Here 7 crystals of space group P6/mmm are listed with density and mean nearest-neighbour distance. These values were calculated in VASP with rev-vdW-DF2. The column of mean atomic mass needs no calculation. The formula fixes it.

```
crystal  density (g/cm³)  mean nearest-neighbour distance (Å)  mean atomic mass (u)
WS3                 4.20                                 2.34                  70.0
LiC12               2.26                                 1.50                  11.6
WO3                 6.31                                 1.91                  58.0
InNi                8.35                                 2.63                  86.8
HfSi2               7.98                                 2.53                  78.2
AgC12               2.73                                 1.57                  19.4
WSe3                5.41                                 2.47                 105.2
```

In most pairs of crystals, the one with the larger mean nearest-neighbour distance also has the higher density. One exception is WS3. Its mean nearest-neighbour distance of 2.34 Å exceeds the 1.91 Å of WO3. Its density, 4.20 g/cm³, is nevertheless lower than the 6.31 g/cm³ of WO3.